This table holds 8 crystals of the NiAs type. Each row gives the degree of spin polarisation near the Fermi level, formation energy, maximum atomic spin moment and lattice parameter a, calculated with r2SCAN in VASP 6.6.1.

| crystal | degree of spin polarisation (%) | formation energy (eV/atom) | max. spin moment of an atom (μB) | a (Å) |
|---|---|---|---|---|
| CoAg | 45 | 0.4067 | 2.018 | 2.69 |
| FeGe | 24 | 0.0889 | 2.041 | 3.06 |
| CoPd | 75 | 0.0874 | 2.108 | 2.67 |
| CoNi | 73 | 0.0010 | 1.880 | 2.45 |
| CoPt | 66 | -0.0656 | 2.079 | 2.70 |
| CrSb | 75 | -0.1123 | 3.378 | 4.01 |
| CrTe | 100 | -0.3893 | 3.944 | 4.13 |
| CrAs | 88 | -0.4006 | 3.251 | 3.63 |

Crystals with a higher formation energy mostly have a lower degree of spin polarisation near the Fermi level. An exception is CoPd against CoPt: CoPd has the higher formation energy of the two (0.0874 eV/atom against -0.0656 eV/atom), yet its degree of spin polarisation near the Fermi level of 75 % is higher than that of CoPt (66 %).